Net spin moment per atom and degree of spin polarisation near the Fermi level of crystals of space group Pmm2

This record gives calculated net spin moment per atom and degree of spin polarisation near the Fermi level for 10 crystals of space group Pmm2. The calculations were run in VASP 6.6.1 with PBEsol. Structural relaxation had been done separately, with PBE.

\begin{tabular}{lrr}
\hline
crystal & net moment per atom (μB) & degree of spin polarisation (\%) \\
\hline
ZrVN2 & 0.0 & 7 \\
ScHf2V & 0.2 & 22 \\
ScZr2V & 0.3 & 6 \\
ZrCo6Mo & 0.5 & 35 \\
CoNiCu2 & 0.5 & 55 \\
Co2NiMo & 0.5 & 23 \\
TaCo2Ni & 0.5 & 41 \\
NbCo2Ni & 0.6 & 37 \\
MnFeCo2Ni4 & 1.4 & 30 \\
FeCo2Ni & 1.6 & 63 \\
\hline
\end{tabular}

In most cases, the crystals with the larger net spin moment per atom also showed the higher degree of spin polarisation near the Fermi level. The trend did not hold for MnFeCo2Ni4 compared with CoNiCu2. Although MnFeCo2Ni4 had the larger net spin moment per atom (1.4 μB versus 0.5 μB), its degree of spin polarisation near the Fermi level (30 %) was lower than that of CoNiCu2 (55 %).